Point defects in crystals that contain mercury and their calculated density of states near the Fermi level and substitution energy

For 8 point defects in crystals that contain mercury, the density of states near the Fermi level and substitution energy listed in the table are results of calculations carried out with Quantum ESPRESSO at the PBEsol level.

```
crystal	crystal structure	defect	DOS within 0.4 eV of the Fermi level (states/eV per atom)	substitution energy (eV)
HgSn2Pb3Se6	P-1	Au-doped, cell of 36 atoms	0.25	1.48
LaHg	P4/mmm	Zn-doped, +3% biaxial strain in the (001) plane, cell of 32 atoms	1.11	0.63
Hg2Pt	P4/mmm	Ag-doped, cell of 24 atoms	0.32	0.58
InHgPt	P3m1	Ge-doped, cell of 36 atoms	0.37	0.32
Hg2AsI	R3m	Te-doped, cell of 28 atoms	0.15	-0.05
HgPd	P4/mmm	Cd-doped, cell of 32 atoms	0.30	-0.40
Hg2TeS	R3m	In-doped, cell of 28 atoms	0.10	-0.58
Ba2CuHgO4	P4/mmm	Li-doped, cell of 32 atoms	0.08	-2.12
```

The data suggest that the substitution energy is generally higher in crystals whose density of states near the Fermi level is higher. A counterexample is provided by Ge-doped InHgPt, whose density of states near the Fermi level is higher than that of Au-doped HgSn2Pb3Se6 (0.37 states/eV per atom against 0.25 states/eV per atom) while its substitution energy is lower (0.32 eV against 1.48 eV). The density of states near the Fermi level spans the range from 0.08 states/eV per atom for Li-doped Ba2CuHgO4 to 1.11 states/eV per atom for Zn-doped LaHg. The defect energies are for neutral defects, with atoms exchanged with the pure elements.